For this exercise we took 7 crystals that contain indium and calculated their effective electron mass and band gap with r2SCAN+D4, using VASP. The results are in the table. All structures had been relaxed with r2SCAN before we ran the calculations described here. The mean atomic mass in the table was not a result of the calculations. It followed directly from the chemical formula.

| crystal | electron mass (mₑ) | band gap (eV) | mean atomic mass (u) |
|---|---|---|---|
| MgZnIn2Si2N6 (P1) | 0.269 | 2.3 | 38 |
| ZnInSiN3 (Cc) | 0.246 | 2.0 | 42 |
| AlInCu2O4 (P2/m) | 0.569 | 1.4 | 42 |
| InGaZnO4 (R3m) | 0.222 | 1.7 | 45 |
| In2O3 (C2/m) | 0.185 | 1.5 | 56 |
| MgInSiN3 (Cc) | 0.301 | 2.5 | 35 |
| AlIn3N4 (Pm) | 0.106 | 0.7 | 53 |

The effective electron mass and the mean atomic mass tended to move in opposite directions. Crystals whose effective electron mass was larger mostly had a mean atomic mass that was lower. Not all crystals followed this. Compared with MgZnIn2Si2N6, AlInCu2O4 had a larger effective electron mass, 0.569 mₑ against 0.269 mₑ, and still a higher mean atomic mass, 42 u against 38 u. Looking down the effective electron mass column, we found the largest value for AlInCu2O4 (0.569 mₑ) and the smallest for AlIn3N4 (0.106 mₑ).